For 8 crystals that contain sodium, the formation energy, density and Poisson's ratio were calculated with PBEsol using GPAW, and the results are given in the table.

| crystal | structure | formation energy (eV/atom) | density (g/cm³) | Poisson's ratio |
|---|---|---|---|---|
| NaGaS2 | I-42d | -0.965 | 2.9 | 0.3619 |
| Na2Tl | P6/mmm | -0.074 | 5.1 | 0.3059 |
| NaTlSe2 | R-3m | -0.518 | 6.4 | 0.2962 |
| Na5LiS3 | Imm2 | -1.099 | 1.9 | 0.2768 |
| Na3Li3Sb2 | P-6m2 | -0.475 | 2.8 | 0.2704 |
| Na2TaNbO6 | P4/mmm | -2.608 | 5.6 | 0.2631 |
| K3NaTe2O6 | P-3 | -1.540 | 3.8 | 0.2496 |
| NaLiSe | P4/nmm | -1.119 | 2.8 | 0.2389 |

The Poisson's ratio is highest for NaGaS2 (0.3619) and lowest for NaLiSe (0.2389). In most cases, the Poisson's ratio is higher where the formation energy is higher. Counter to the trend, Na3Li3Sb2 shows a Poisson's ratio of 0.2704, which is lower than the 0.3619 found for NaGaS2, even though Na3Li3Sb2 has the higher formation energy (-0.475 eV/atom against -0.965 eV/atom). The 3 crystals that contain lithium have a mean Poisson's ratio of 0.2620, compared with 0.2953 for the remaining crystals.